The table below lists the band gap and minimum optical phonon frequency of 6 crystals that contain sulfur, as calculated with PBEsol in Quantum ESPRESSO 7.5.

| crystal | structure | band gap (eV) | min. optical phonon at Γ (cm⁻¹) |
|---|---|---|---|
| BaTiSO2 | P4/mmm | 0.52 | -394.8 |
| Li2Mg2CS | P4mm | 1.17 | -135.7 |
| V2SiS2N2 | P-6m2 | 0.00 | 154.6 |
| NiS | P4_2/mmc | 0.00 | 151.4 |
| TiS | WC type | 0.00 | 344.6 |
| Mg2TeS | P3m1 | 1.45 | 59.8 |

Crystals with a larger band gap mostly have a lower minimum optical phonon frequency. An exception is found in Mg2TeS and BaTiSO2: Mg2TeS has the larger band gap of the two (1.45 eV against 0.52 eV), yet its minimum optical phonon frequency is higher than that of BaTiSO2 (59.8 cm⁻¹ against -394.8 cm⁻¹).

Imaginary phonon frequencies are reported in the table as negative values and are taken to mean that the structure, as given, is not stable.